### Films that contain bismuth compared by density of states near the Fermi level, surface energy and work function

For 9 films that contain bismuth we calculated the density of states near the Fermi level, surface energy and work function with PBE, using Quantum ESPRESSO. The results are collected in the table below.

```
crystal	crystal structure	film	DOS within 0.2 eV of the Fermi level (states/eV per atom)	surface energy (J/m²)	work function (eV)
MnBi(10-10)	NiAs type	3.7 Å	0.5	0.580	4.1
InBi(100)	P4/nmm	14.9 Å	0.4	0.391	4.0
PtBi2(100)	I4/mmm	5.1 Å	0.4	0.602	4.0
NiBi2(001)	C2/m	16.4 Å	0.5	0.251	4.0
PdBiSb(001)	P-1	6.3 Å	0.5	0.300	3.9
CaZrBi2(11-20)	R-3m	6.5 Å	0.9	0.756	3.8
PbBi(110)	P4/mmm	5.0 Å	0.5	0.240	3.5
Ba2InBi(110)	Amm2	5.4 Å	0.8	0.372	2.9
SrLaBi(100)	I4/mmm	4.9 Å	2.1	0.618	2.7
```

Sorting by density of states near the Fermi level and by work function gives broadly opposite orders, since crystals with a higher density of states near the Fermi level tend to have a smaller work function. A counterexample: MnBi(10-10) (density of states near the Fermi level 0.5 states/eV per atom, work function 4.1 eV) and InBi(100) (density of states near the Fermi level 0.4 states/eV per atom, work function 4.0 eV). The density of states near the Fermi level of MnBi(10-10) is higher, yet its work function is larger. The largest work function in the table belongs to MnBi(10-10), and the smallest work function belongs to SrLaBi(100).